Calculated minimum direct gaps for crystals of space group I-4m2

We calculated the minimum direct gaps for 10 crystals of space group I-4m2, using PBEsol in Quantum ESPRESSO 7.5, and collected the results in the table that follows. The mean atomic mass is just the formula worked out, not something the calculations produce.

| crystal | mean atomic mass (u) | minimum direct gap (eV) |
|---|---|---|
| Al2In3Sb5 | 100.7 | 0.24 |
| Al2In3As5 | 77.3 | 0.32 |
| Sc3Si2N3O4 | 24.8 | 2.31 |
| Zn4CdSe5 | 76.9 | 0.97 |
| Zr2SiPbO8 | 45.5 | 2.21 |
| Zn5Te3Se2 | 86.8 | 0.97 |
| LaNbSi2O8 | 34.7 | 2.47 |
| Al2In3N5 | 46.8 | 0.46 |
| Al2In3P5 | 55.3 | 1.20 |
| Al2InB5N8 | 20.9 | 2.99 |

Looking across the table, a higher mean atomic mass tends to come with a smaller minimum direct gap. The tendency does not hold for every pair. Zn4CdSe5 has the higher mean atomic mass (76.9 u against 46.8 u for Al2In3N5), yet its minimum direct gap of 0.97 eV is larger than that of Al2In3N5, at 0.46 eV. Take Al2In3N5 0.46 eV, Al2In3P5 1.20 eV, Al2In3As5 0.32 eV, Al2In3Sb5 0.24 eV: only one element changes, down its group, but the minimum direct gap neither climbs nor drops all the way through.